The values in the table are computed ones: the lattice thermal conductivity at 300 K and elastic constant C33 of 13 crystals that contain gallium, from PBEsol runs in the unnamed code.

```
crystal       structure  lattice thermal conductivity at 300 K (W/(m K))  C33 (GPa)
AlGaSbP            P3m1                                               26        140
Al3GaInAs5          R3m                                               19        134
GaAgTe2           I-42d                                                3         62
Al2GaIn2As5         R3m                                               15        126
Al3Ga2InSb6        P3m1                                               13        106
AlGaIn2Sb4        P-4m2                                               11         66
Ga4In2Sb3As3       P3m1                                               13        108
GaAgSe2           I-42d                                                1         71
AlGa3InSb5          R3m                                               12         97
Ga6SbP5            P3m1                                               22        164
Ga2In5As7           R3m                                               13        112
Ga3In2As2P3         R3m                                               17        142
Al2Ga4Sb3As3       P3m1                                               20        119
```

In the elastic constant C33 column the two ends are Ga6SbP5 and GaAgTe2: Ga6SbP5 has the highest elastic constant C33 with 164 GPa, and GaAgTe2 the lowest elastic constant C33 with 62 GPa. The elastic constant C33 and the lattice thermal conductivity at 300 K broadly move together here. Where the elastic constant C33 is higher, the lattice thermal conductivity at 300 K is mostly higher too. The tendency does not hold for Ga3In2As2P3 and Al2Ga4Sb3As3. The elastic constant C33 of Ga3In2As2P3 is higher, 142 GPa compared with 119 GPa, but its lattice thermal conductivity at 300 K, 17 W/(m K), is lower than that of Al2Ga4Sb3As3, 20 W/(m K).